We calculate the maximum shift of a host atom and maximum atomic spin moment of 8 point defects in crystals that contain sulfur with rVV10, using the unnamed code, and collect the values in the table below.

\begin{tabular}{lrrrr}
\hline
crystal & crystal structure & defect & max. shift of a host atom (Å) & max. spin moment of an atom (μB) \\
\hline
CrSBr & Pmmn & Cr vacancy, cell of 35 atoms & 0.25 & 2.68 \\
CrPS4 & C2/m & Cr vacancy, cell of 35 atoms & 0.26 & 2.53 \\
MoS2 & P6\_3/mmc & Mo-on-S antisite, cell of 24 atoms & 0.06 & 1.59 \\
NbVMo2S8 & P-6m2 & V interstitial, cell of 37 atoms & 1.42 & 1.55 \\
CoC2S2N2 & C2/m & C-on-S antisite, cell of 28 atoms & 0.40 & 1.27 \\
Mo2TeS3 & P3m1 & Mo-on-Te antisite, cell of 24 atoms & 0.08 & 1.27 \\
Mo2TeSeS2 & P3m1 & Mo-on-Te antisite, cell of 24 atoms & 0.09 & 1.25 \\
NiPS3 & C2/m & C interstitial, cell of 31 atoms & 1.28 & 1.10 \\
\hline
\end{tabular}

In this table, the maximum atomic spin moment does not follow the maximum shift of a host atom in any clear way. The maximum shift of a host atom is largest for the V interstitial in NbVMo2S8, at 1.42 Å, and smallest for the Mo-on-S antisite in MoS2, at 0.06 Å.